Effective hole mass, band gap and effective electron mass of crystals of two elements

This table holds calculated effective hole mass, band gap and effective electron mass for 7 crystals of two elements. The method was PW91, run in SIESTA. Before these calculations, each crystal structure had been relaxed with PBEsol. One column is different: the mean atomic mass is taken from the formula, not from the calculations.

| crystal | structure | hole mass (mₑ) | band gap (eV) | mean atomic mass (u) | electron mass (mₑ) |
|---|---|---|---|---|---|
| Ta2O5 | Pmmn | 2.113 | 2.1 | 63.13 | 0.4 |
| HfO2 | rutile | 1.905 | 3.9 | 70.16 | 0.7 |
| Ta2O5 | Pmm2 | 1.871 | 1.9 | 63.13 | 0.6 |
| SnO2 | rutile | 1.432 | 0.7 | 50.24 | 0.2 |
| Si3N4 | P31c | 1.394 | 4.6 | 20.04 | 0.7 |
| Si7Ge5 | P3m1 | 0.177 | 0.4 | 46.65 | 0.2 |
| SiGe | Imm2 | 0.147 | 0.5 | 50.36 | 0.3 |

The largest effective hole mass belongs to Ta2O5 (Pmmn), with 2.113 mₑ. The smallest effective hole mass belongs to SiGe, with 0.147 mₑ. Crystals with a higher mean atomic mass tend to have a larger effective hole mass as well. The rule is not strict. Compare SiGe and Si3N4. SiGe has the higher mean atomic mass, 50.36 u against 20.04 u. But its effective hole mass, 0.147 mₑ, is smaller than the 1.394 mₑ of Si3N4. For the 4 crystals that contain oxygen, the effective hole mass averages 1.830 mₑ. For all the others it averages 0.573 mₑ. Compare SnO2 and SiGe. The mean atomic mass is nearly equal, 50.24 u against 50.36 u, but the effective hole mass is not: 1.432 mₑ for SnO2, 0.147 mₑ for SiGe.